### Values of volume per atom, formation energy and lattice parameter c for crystals of space group Pmc2_1 that contain germanium

Below are 15 crystals of space group Pmc2_1 that contain germanium with their volume per atom, formation energy and lattice parameter c. All values were calculated with PET-OMat-S using UPET 0.3.1.

| crystal | volume per atom (Å³) | formation energy (eV/atom) | c (Å) |
|---|---|---|---|
| ZrPtGe2 | 18.35 | −0.506 | 6.41 |
| VWGe4 | 15.83 | −0.032 | 6.38 |
| ZrPdGe2 | 18.08 | −0.457 | 6.36 |
| ZrCoGe2 | 16.45 | −0.302 | 6.28 |
| TiPtGe2 | 17.08 | −0.459 | 5.96 |
| GaIr2Ge | 15.50 | −0.293 | 5.86 |
| PdPtGe2 | 16.75 | −0.462 | 5.80 |
| Pt2SiGe | 16.09 | −0.547 | 5.75 |
| CoAgGe2 | 16.00 | 0.001 | 5.64 |
| NiPtGe2 | 15.23 | −0.376 | 5.59 |
| NiIrGe2 | 14.83 | −0.303 | 5.54 |
| NiIrSiGe | 14.04 | −0.449 | 5.51 |
| CoPtSiGe | 14.25 | −0.459 | 5.41 |
| Co4GeSn | 12.71 | −0.001 | 5.17 |
| GaCo4Ge3 | 13.34 | −0.211 | 4.97 |

There is a general tendency here: the lattice parameter c is mostly larger where the volume per atom is larger. PdPtGe2 doesn't follow this tendency: its volume per atom is larger than that of VWGe4 (16.75 Å³ against 15.83 Å³), yet its lattice parameter c is smaller (5.80 Å against 6.38 Å).

Pt2SiGe breaks the pattern too when set against GaIr2Ge. Its volume per atom is larger (16.09 Å³ compared with 15.50 Å³), but the lattice parameter c of Pt2SiGe (5.75 Å) is smaller than that of GaIr2Ge (5.86 Å). The mean lattice parameter c is 6.35 Å across the 3 crystals that contain zirconium, compared with 5.63 Å across the others.